We ran optB86b-vdW calculations in VASP for 11 crystals that contain hafnium. The table shows the resulting densities of states near the Fermi level. Before these calculations, all structures had been relaxed with PBE+D3(BJ). The mean atomic mass follows directly from each formula.

| crystal | structure | mean atomic mass (u) | DOS within 0.2 eV of the Fermi level (states/eV per atom) |
|---|---|---|---|
| Hf2TeS3 | P3m1 | 97 | 0.21 |
| HfTaTe2S2 | P2/m | 113 | 0.49 |
| HfPt2Te6 | C2/m | 148 | 0.32 |
| HfTaSe4 | P2/m | 113 | 0.35 |
| HfVSe4 | C2/m | 91 | 0.51 |
| HfNbSe4 | P2/m | 98 | 0.43 |
| HfNbSe4 | C2/m | 98 | 0.43 |
| ZrHfTaSe6 | Cm | 103 | 0.32 |
| HfTaSe4 | C2/m | 113 | 0.35 |
| HfTeS | P3m1 | 113 | 0.22 |
| Hf2TeSe2S | P3m1 | 112 | 0.20 |

The highest density of states near the Fermi level in the table belongs to HfVSe4, at 0.51 states/eV per atom. The lowest belongs to Hf2TeSe2S, at 0.20 states/eV per atom. The density of states near the Fermi level does not follow the mean atomic mass in any obvious way. In the series HfVSe4 0.51 states/eV per atom, HfNbSe4 (C2/m) 0.43 states/eV per atom, HfTaSe4 (C2/m) 0.35 states/eV per atom, each heavier element gives a smaller value of density of states near the Fermi level.